Effective hole mass, minimum direct gap and effective electron mass for a set of crystals of space group Cmc2_1

The following table collects the calculated effective hole mass, minimum direct gap and effective electron mass of 14 crystals of space group Cmc2_1. The calculations were carried out in VASP at the PBEsol level.

| crystal | hole mass (mₑ) | minimum direct gap (eV) | electron mass (mₑ) |
|---|---|---|---|
| Li2S3 | 1.1 | 1.8 | 0.590 |
| Sr2Nb2O7 | 1.9 | 2.8 | 0.899 |
| La2ZrTiO7 | 4.6 | 3.1 | 1.931 |
| Si2P2O | 0.7 | 1.5 | 0.417 |
| Li2GeS3 | 0.6 | 2.6 | 0.663 |
| Ba2InSbTe5 | 0.4 | 0.8 | 0.157 |
| Zn2CdSe3 | 0.2 | 1.0 | 0.081 |
| K2S3 | 2.2 | 1.3 | 0.560 |
| Zn2CdTe3 | 0.2 | 1.0 | 0.076 |
| Mg3Ge2O7 | 3.9 | 3.3 | 0.372 |
| Sr2ZnAsP | 0.3 | 0.5 | 0.142 |
| Li2SiO3 | 2.4 | 5.5 | 0.550 |
| Ga3P2N | 0.5 | 1.7 | 0.347 |
| Zn2CdS3 | 0.4 | 1.7 | 0.154 |

The effective electron mass ranges from 0.076 mₑ for Zn2CdTe3 to 1.931 mₑ for La2ZrTiO7. The effective electron mass and the effective hole mass tend to rise together across the table.

Of Li2GeS3 and Mg3Ge2O7, it is Li2GeS3 that has the larger effective electron mass (0.663 mₑ, against 0.372 mₑ for Mg3Ge2O7). Its effective hole mass, however, is smaller: 0.6 mₑ against 3.9 mₑ. The mean effective electron mass is 0.113 mₑ over the 4 crystals that contain zinc and 0.649 mₑ over the remaining ones.